### Computed longitudinal speed of sound, shear modulus and elastic constant C33, crystals of space group P4/mmm

Calculations with PET-OMat-S in UPET gave the longitudinal speed of sound, shear modulus and elastic constant C33 shown below for 15 crystals of space group P4/mmm.

```
crystal   longitudinal speed of sound (km/s)  shear modulus (GPa)  C33 (GPa)
In4NiAu                                  3.3                   27         90
Zn2AuRe                                  3.7                   31        187
AlInAs2                                  4.4                   29        143
TiTaMo2                                  4.5                   21        264
Ga3Co2Ir                                 4.9                   69        264
ZnRu2Sn                                  5.1                   74        267
Mn2Ni5Pt                                 5.3                   92        234
FeNi6Pt                                  5.4                   89        270
MgCdO2                                   6.1                   63        207
NbRu6Mo                                  6.2                  127        372
LaCrSO2                                  6.3                   68        269
Al3CuRu2                                 6.3                   93        285
HfCrC2                                   6.6                  139        492
TiAl6W                                   6.6                   81        255
K2WSnO6                                  6.6                   92        204
```

Crystals with a higher longitudinal speed of sound mostly have a higher shear modulus as well. LaCrSO2 departs from the tendency relative to Mn2Ni5Pt: a higher longitudinal speed of sound (6.3 km/s against 5.3 km/s) with a lower shear modulus (68 GPa against 92 GPa). MgCdO2 and NbRu6Mo have nearly the same longitudinal speed of sound (6.1 km/s and 6.2 km/s) but clearly different shear moduli (63 GPa and 127 GPa).